The table below contains 19 films that contain nickel. For each of them it gives the maximum atomic spin moment and work function, which were calculated with PBEsol using the unnamed code.

```
crystal,crystal structure,film,max. spin moment of an atom (μB),work function (eV)
Co3Ni2Ir(10-10),P-3m1,8.8 Å,1.880,4.894
NbNiGe2(100),P4/nmm,11.0 Å,0.000,4.556
Fe2Co4Ni(100),C2/m,9.9 Å,2.641,4.594
NiCu2Pt(010),Cm,7.9 Å,0.661,4.819
Co2Ni2Cu(10-11),R-3m,4.2 Å,1.806,4.787
FeNi2Cu(001),–,"9 Å, Cu at the surface",2.517,4.979
FeNiCu(11-20),P3m1,5.0 Å,2.825,4.441
AlNi3(311),Cu3Au type,5.3 Å,0.464,4.586
ScMnGa2Ni4(100),–,"8 Å, Sc at the surface",2.925,3.913
Ni3Pd(110),Pmmm,4.1 Å,0.803,5.182
CoNiCu(100),I4mm,3.7 Å,1.825,4.529
Ni2CuAg2(100),–,"8 Å, Cu at the surface",0.220,4.869
Mg5Ni2O7(110),–,"10 Å, Ni at the surface",1.426,5.619
Fe5Ni4Pt(110),P4/mmm,5.4 Å,2.983,4.883
InNi3(10-10),P6_3/mmc,4.6 Å,0.425,4.520
SrNiO2(001),Cmcm,3.7 Å,0.660,3.310
Co3Ni2Ru(11-20),P3m1,6.3 Å,1.918,4.584
Co3Ni2Pt(001),I4_1/amd,21.0 Å,1.964,4.824
FeCo2Ni3(110),P4mm,6.9 Å,2.907,4.826
```

There is no clear connection between the maximum atomic spin moment and the work function among these crystals. Of all crystals in the table, Fe5Ni4Pt(110) has the largest maximum atomic spin moment (2.983 μB) and NbNiGe2(100) the smallest (0.000 μB).